# Table: mean nearest-neighbour distance and elastic constant C44 of crystals of space group I4/mmm

This entry records the mean nearest-neighbour distance and elastic constant C44 of 8 crystals of space group I4/mmm. The values came from PET-OMat-S calculations run in UPET 0.3.1.

```
crystal   mean nearest-neighbour distance (Å)  C44 (GPa)
GdGa8Ru4                               2.6546         62
Pd3Pt5                                 2.7936         66
CaMnBiAs                               2.8653         17
FeCo4Ni4                               2.4764        130
CsV2P2                                 2.6466         20
Sr2MnS4                                2.5262         18
Ir2RuSi6                               2.4641         51
Ag5Pd3                                 2.8619         58
```

At the top of the range for elastic constant C44 stood FeCo4Ni4 with 130 GPa, and at the bottom stood CaMnBiAs with 17 GPa. Across these crystals, the elastic constant C44 showed no clear dependence on the mean nearest-neighbour distance. FeCo4Ni4 and Ir2RuSi6 had nearly the same mean nearest-neighbour distance (2.4764 Å and 2.4641 Å) but clearly different values of elastic constant C44 (130 GPa and 51 GPa).